Maximum gap near the Fermi level, substitution energy, change in volume per atom and distance to the site's neighbours in a set of point defects in crystals that contain selenium

We calculated the maximum gap near the Fermi level, substitution energy, change in volume per atom and distance to the site's neighbours of 14 point defects in crystals that contain selenium with r2SCAN+rVV10 in the unnamed code, and the table collects the results.

| crystal | crystal structure | defect | max. gap near the Fermi level (eV) | substitution energy (eV) | change in volume (%) | mean distance to neighbours (Å) |
|---|---|---|---|---|---|---|
| GeSe | Pnma | S-doped, cell of 32 atoms | 1.033 | -0.22 | -0.57 | 2.437 |
| GaCuSe2 | I-42d | Fe-doped, cell of 32 atoms | 0.210 | 1.04 | -0.23 | 2.405 |
| HgSe | P3_221 | Pt-doped, cell of 24 atoms | 0.495 | 0.92 | -3.34 | 2.468 |
| Mo3TeSeS4 | Cm | I-doped, cell of 45 atoms | 0.898 | 2.32 | 2.59 | 2.729 |
| GeSe2 | I-42d | S-doped, cell of 48 atoms | 1.815 | -0.23 | -0.38 | 2.242 |
| SnSb2Te2Se2 | R3m | Al-doped, cell of 28 atoms | 0.290 | -0.09 | -1.93 | 2.469 |
| HfCu2Se3 | C2/m | Cl-doped, cell of 24 atoms | 0.764 | 0.79 | 0.08 | 2.854 |
| Ge2Sb4Te7Se | Cm | Bi-doped, cell of 28 atoms | 0.318 | -0.29 | 0.63 | 3.099 |
| InSe | R3m | Pt-doped, cell of 28 atoms | 0.279 | 2.48 | -1.10 | 2.486 |
| Zn4SeS3 | R3m | Hg-doped, cell of 32 atoms | 1.926 | 1.65 | 1.77 | 2.511 |
| Sn2SeS | Pmn2_1 | Cl-doped, cell of 32 atoms | 0.625 | 0.23 | -0.15 | 2.908 |
| W2SeS3 | P3m1 | V-doped, +1% biaxial strain in the (0001) plane, cell of 24 atoms | 0.755 | -0.35 | -1.48 | 2.367 |
| Pb3SeS2 | I4/mmm | I-doped, cell of 30 atoms | 0.652 | 0.81 | 2.09 | 3.256 |
| AlGa7Se5S3 | P3m1 | In-doped, cell of 48 atoms | 1.527 | 0.11 | 0.84 | 2.543 |

The distance to the site's neighbours ranges from 2.242 Å for S-doped GeSe2 to 3.256 Å for I-doped Pb3SeS2. The distance to the site's neighbours and the change in volume per atom tend to rise together: a larger distance to the site's neighbours usually means a larger change in volume per atom. For Pt-doped HgSe and S-doped GeSe2, the distance to the site's neighbours is 2.468 Å and 2.242 Å, and the change in volume per atom is -3.34 % and -0.38 %. Here the crystal with the larger distance to the site's neighbours has the smaller change in volume per atom, against the tendency. Another exception is Cl-doped Sn2SeS compared with Hg-doped Zn4SeS3. Although Cl-doped Sn2SeS has the larger distance to the site's neighbours, 2.908 Å against 2.511 Å for Hg-doped Zn4SeS3, it has a smaller change in volume per atom: -0.15 % against 1.77 %. S-doped GeSe and Pt-doped HgSe show that a similar distance to the site's neighbours need not mean a similar change in volume per atom. The distances to the site's neighbours are 2.437 Å and 2.468 Å, the changes in volume per atom -0.57 % and -3.34 %.

Defect energies are given for neutral defects, with atoms exchanged with the pure elements.